The table below lists the effective electron mass and band gap of 6 crystals that contain indium, calculated with WC in FLEUR. Prior to these calculations, the structures had been relaxed with LDA. Unlike the other columns, the mean atomic mass is derived from the formula alone and not from the calculations.

| crystal | structure | electron mass (mₑ) | band gap (eV) | mean atomic mass (u) |
|---|---|---|---|---|
| ScGaIn2O6 | R3 | 0.29 | 2.6 | 44.0 |
| AlGaIn2O6 | P-6m2 | 0.24 | 2.0 | 42.2 |
| ScInN2 | Pmmn | 0.70 | 1.7 | 46.9 |
| YScGaInN4 | P2/m | 0.44 | 1.5 | 46.8 |
| YSc2InN4 | Pmm2 | 0.26 | 0.7 | 43.7 |
| Sc4InN5 | R-3m | 0.37 | 0.4 | 36.5 |

Of all crystals listed, ScInN2 shows the largest effective electron mass (0.70 mₑ). At the other end of the range stands AlGaIn2O6, with 0.24 mₑ. The data suggest that mean atomic mass and effective electron mass are linked, in the sense that a larger effective electron mass is mostly found together with a higher mean atomic mass.

Against this tendency, YSc2InN4 has a higher mean atomic mass than Sc4InN5 (43.7 u and 36.5 u) but a smaller effective electron mass (0.26 mₑ and 0.37 mₑ). A similar mean atomic mass does not imply a similar effective electron mass. For ScInN2 and YScGaInN4, the mean atomic mass is 46.9 u and 46.8 u, respectively, while the effective electron mass is 0.70 mₑ and 0.44 mₑ.